For 7 point defects in crystals that contain caesium we calculated the maximum gap near the Fermi level and maximum atomic spin moment with PBEsol, using VASP, and collected the results in the table below. The crystal structures were relaxed beforehand with a different method, PBE.

| crystal | crystal structure | defect | max. gap near the Fermi level (eV) | max. spin moment of an atom (μB) |
|---|---|---|---|---|
| CsHgF3 | P4/mmm | H interstitial, +2% biaxial strain in the (001) plane, cell of 31 atoms | 0.4 | 0.34 |
| Cs2BiSbO4 | C2 | 6.25% N | 1.6 | 0.28 |
| Cs2SnCl6 | Fm-3m | Cl vacancy, cell of 35 atoms | 1.7 | 0.30 |
| CsBr | I4/mmm | H interstitial, −1.5% biaxial strain in the (001) plane, cell of 33 atoms | 2.2 | 0.33 |
| CsK3Br4 | Im-3m | 25% Se | 2.5 | 0.48 |
| CsNaH2O2 | Pm | Na vacancy, cell of 47 atoms | 2.7 | 0.20 |
| CsBe2BO3F2 | R32 | Ge-doped, cell of 36 atoms | 3.3 | 0.31 |

Within this set, there is no clear link between maximum atomic spin moment and maximum gap near the Fermi level.